### Crystals of space group C2/m and their band gaps

Below you'll find 13 crystals of space group C2/m with their band gaps. These are calculated values. The method was GLLB-SC, run in GPAW 26.7.0. The structures were not relaxed with the method used here. That step was done with r2SCAN. Unlike the other columns, the mean atomic mass is fixed by the formula.

| crystal | mean atomic mass (u) | band gap (eV) |
|---|---|---|
| Mg6CdHgF16 | 32 | 6.339 |
| C | 12 | 4.711 |
| SrTl2PbI6 | 146 | 4.129 |
| TaNbO5 | 51 | 4.036 |
| Sc2C3N6 | 19 | 3.785 |
| V2ZnO6 | 29 | 3.572 |
| Ca2HgC3N6 | 33 | 2.848 |
| Cd2HgC3N6 | 45 | 2.501 |
| CdPb3Se4 | 131 | 1.534 |
| Si7Ge | 34 | 1.011 |
| Si4Ge | 37 | 0.975 |
| SiGe2 | 58 | 0.853 |
| Si | 28 | 0.628 |

- Mg6CdHgF16 has the largest band gap in the table, at 6.339 eV. Si has the smallest, at 0.628 eV.
- There is no clear link between mean atomic mass and band gap among these crystals.
- Split the table by whether the crystals contain silicon. The 4 that do average 0.867 eV in band gap, the others 3.717 eV.

Whether every crystal here can be made is a separate question. These calculations do not answer it, and some of the crystals exist only on paper.